For 9 crystals of four elements, the shear modulus, Poisson's ratio, formation energy and volume per atom given here were obtained from SevenNet-l3i5 calculations carried out with SevenNet.

```
crystal	structure	shear modulus (GPa)	Poisson's ratio	formation energy (eV/atom)	volume per atom (Å³)
NbVCN	P3m1	102.14	0.357	-0.7075	10.181
Al3FeCo2Ni2	I4mm	56.60	0.353	-0.4943	11.897
Hf2CoNi3Si4	C222	53.96	0.376	-0.7713	13.587
NaYZr2O6	Pmm2	14.78	0.417	-3.0489	15.428
Rb8NbGaO8	C2/m	6.67	0.326	-1.4383	23.323
MgZnHg2Se4	C2	15.28	0.346	-0.5697	28.044
Cs2LiLuCl6	R-3m	7.61	0.303	-2.1750	30.095
AlGa4InSb6	P3m1	16.31	0.289	-0.1239	31.074
Cs2Rb3KBr6	Cmmm	6.01	0.313	-1.7989	38.433
```

At one end of the range stands NaYZr2O6, whose Poisson's ratio of 0.417 is the highest in the table, and at the other end AlGa4InSb6, with 0.289. There is a general tendency for the Poisson's ratio to be lower in crystals whose volume per atom is larger. This is not without exceptions. NaYZr2O6, whose volume per atom of 15.428 Å³ is larger than that of NbVCN (10.181 Å³), has a Poisson's ratio of 0.417, which is higher than the 0.357 of NbVCN.